Crystals that contain silicon: elastic constant C13, Young's modulus and elastic constant C12

The table below gives calculated values of the elastic constant C13, Young's modulus and elastic constant C12 for 19 crystals that contain silicon. All calculations used MACE-MPA-0 as implemented in MACE.

| crystal | structure | C13 (GPa) | Young's modulus (GPa) | C12 (GPa) |
|---|---|---|---|---|
| HfTa2SiC2 | P-3m1 | 142.2 | 196.25 | 138.65 |
| Mn2Si5 | P4/mmm | 100.4 | 196.34 | 91.64 |
| SiSe2 | P3_221 | 9.3 | 37.56 | 16.36 |
| SiGe2Pb | R3m | 33.9 | 50.55 | 31.55 |
| YMn6Si4Ge2 | P6/mmm | 52.5 | 199.69 | 70.93 |
| Zr3Si3N8 | R3 | 76.1 | 167.89 | 79.88 |
| VSi4C5 | R3m | 99.1 | 272.09 | 122.14 |
| HfV2Si3C6 | P31m | 135.5 | 210.22 | 138.86 |
| NiPdRu2Si2 | P-6m2 | 188.8 | 112.25 | 295.73 |
| HfCo6Si2Ge4 | P-6m2 | 104.1 | 238.90 | 110.93 |
| SiSn2Pb | R3m | 27.6 | 30.74 | 31.90 |
| Nb2NiIrSi2 | R-3m | 121.9 | 111.85 | 93.82 |
| Ca4AlGa3Si4H4 | P3m1 | 30.6 | 94.98 | 46.90 |
| Nb2Si3C5 | R3m | 118.1 | 105.80 | 118.66 |
| Si2Sn3 | R3m | 39.4 | 49.09 | 45.79 |
| TaVSiC | R3m | 135.1 | 129.87 | 123.71 |
| Ta3Ni3SiGe2 | P-6 | 172.2 | 216.63 | 135.02 |
| ErFeNiSi2 | I-4m2 | 102.7 | 190.73 | 63.24 |
| Ni2Pt2SiGe | P-6m2 | 151.1 | 81.61 | 216.57 |

With few exceptions, the elastic constant C12 is higher where the elastic constant C13 is higher. One departure from this trend involves Nb2NiIrSi2 and VSi4C5: although the elastic constant C13 of Nb2NiIrSi2 is higher (121.9 GPa versus 99.1 GPa), its elastic constant C12, 93.82 GPa, is lower than that of VSi4C5, 122.14 GPa. NiPdRu2Si2 shows the highest elastic constant C13 in the set, 188.8 GPa, and SiSe2 the lowest, 9.3 GPa. The 5 crystals that contain nickel have a mean elastic constant C13 of 147.3 GPa, compared with 78.8 GPa for the rest.